### Computed outward shift of the neighbours and maximum shift of a host atom of yttrium vacancies

The following data cover 8 yttrium vacancies. For each, the table gives the outward shift of the neighbours and maximum shift of a host atom, calculated with MACE-MPA-0+D3(BJ) in MACE.

\begin{tabular}{lrrrr}
\hline
crystal & crystal structure & defect & mean outward shift of neighbours (Å) & max. shift of a host atom (Å) \\
\hline
Y2InN3 & Immm & Y vacancy, cell of 29 atoms & 0.165 & 0.19 \\
YNbO4 & C2/c & Y vacancy, cell of 23 atoms & 0.180 & 0.40 \\
YScInN3 & Cmmm & Y vacancy (site 2 of 2), cell of 23 atoms & 0.087 & 0.13 \\
YN & P6\_3/mmc & Y vacancy, cell of 47 atoms & 0.263 & 0.32 \\
Y2Sc2AlN5 & R3m & Y vacancy (site 2 of 2), cell of 29 atoms & 0.140 & 0.15 \\
YGaN2 & P-4m2 & Y vacancy, cell of 31 atoms & 0.096 & 0.30 \\
Y2O3 & R-3c & Y vacancy, cell of 29 atoms & 0.296 & 0.34 \\
LaYAl2O6 & Imm2 & Y vacancy, cell of 39 atoms & 0.282 & 0.35 \\
\hline
\end{tabular}

Of the crystals listed, the Y vacancy in Y2O3 has the largest outward shift of the neighbours, at 0.296 Å, and the Y vacancy in YScInN3 has the smallest outward shift of the neighbours, at 0.087 Å. The maximum shift of a host atom and the outward shift of the neighbours tend to go together here. Where the maximum shift of a host atom is larger, the outward shift of the neighbours is mostly larger as well. The Y vacancy in YNbO4 and the Y vacancy in Y2O3 show an exception. The maximum shift of a host atom is larger for the Y vacancy in YNbO4 (0.40 Å, against 0.34 Å for the Y vacancy in Y2O3), yet the outward shift of the neighbours of the Y vacancy in YNbO4 is smaller: 0.180 Å against 0.296 Å. A mean outward shift of the neighbours of 0.253 Å is found for the 3 crystals that contain oxygen, against 0.150 Å for all other crystals in the table.